## The outward shift of the neighbours, defect formation energy and maximum shift of a host atom of point defects in crystals that contain tellurium

For this report, the outward shift of the neighbours, defect formation energy and maximum shift of a host atom of 7 point defects in crystals that contain tellurium were calculated with PET-OMat-S using UPET, and the results are collected in the following table.

```json
[
  {"crystal": "CdCu2SnTe4", "crystal structure": "I-42m", "defect": "Cd vacancy, cell of 31 atoms", "mean outward shift of neighbours (Å)": -0.2, "defect formation energy (eV)": 1.371, "max. shift of a host atom (Å)": 0.23},
  {"crystal": "Bi3SbTe6", "crystal structure": "–", "defect": "Te vacancy (site 1 of 6), sheet, cell of 19 atoms", "mean outward shift of neighbours (Å)": -0.1, "defect formation energy (eV)": 1.377, "max. shift of a host atom (Å)": 0.24},
  {"crystal": "Na2Cu2TeO6", "crystal structure": "C2/m", "defect": "Na-on-Cu antisite, cell of 33 atoms", "mean outward shift of neighbours (Å)": 0.2, "defect formation energy (eV)": -1.542, "max. shift of a host atom (Å)": 0.29},
  {"crystal": "ScBiSb2Te6", "crystal structure": "–", "defect": "Te vacancy (site 4 of 6), sheet, cell of 19 atoms", "mean outward shift of neighbours (Å)": -0.1, "defect formation energy (eV)": 1.981, "max. shift of a host atom (Å)": 0.46},
  {"crystal": "Zn2TeS", "crystal structure": "P3m1", "defect": "Te vacancy (site 3 of 3), cell of 35 atoms", "mean outward shift of neighbours (Å)": -0.4, "defect formation energy (eV)": 2.579, "max. shift of a host atom (Å)": 0.68},
  {"crystal": "Zn4CdHgTe6", "crystal structure": "P3m1", "defect": "Zn-on-Te antisite (site 5 of 6), cell of 36 atoms", "mean outward shift of neighbours (Å)": -0.1, "defect formation energy (eV)": 2.056, "max. shift of a host atom (Å)": 1.24},
  {"crystal": "ZnCdTe2", "crystal structure": "R3m", "defect": "Te vacancy (next to 1 Cd and 3 Zn), cell of 27 atoms", "mean outward shift of neighbours (Å)": 0.0, "defect formation energy (eV)": 2.469, "max. shift of a host atom (Å)": 1.60}
]
```

- Crystals with a larger maximum shift of a host atom tend to have a higher defect formation energy as well, although this is a general tendency and not a strict rule.
- When the Na-on-Cu antisite in Na2Cu2TeO6 and the Cd vacancy in CdCu2SnTe4 are compared, the tendency is reversed: the Na-on-Cu antisite in Na2Cu2TeO6 has the larger maximum shift of a host atom, 0.29 Å against 0.23 Å, yet its defect formation energy is lower, -1.542 eV against 1.371 eV.
- The mean maximum shift of a host atom of the other crystals is 0.30 Å, while the 3 that contain zinc reach a mean of 1.17 Å.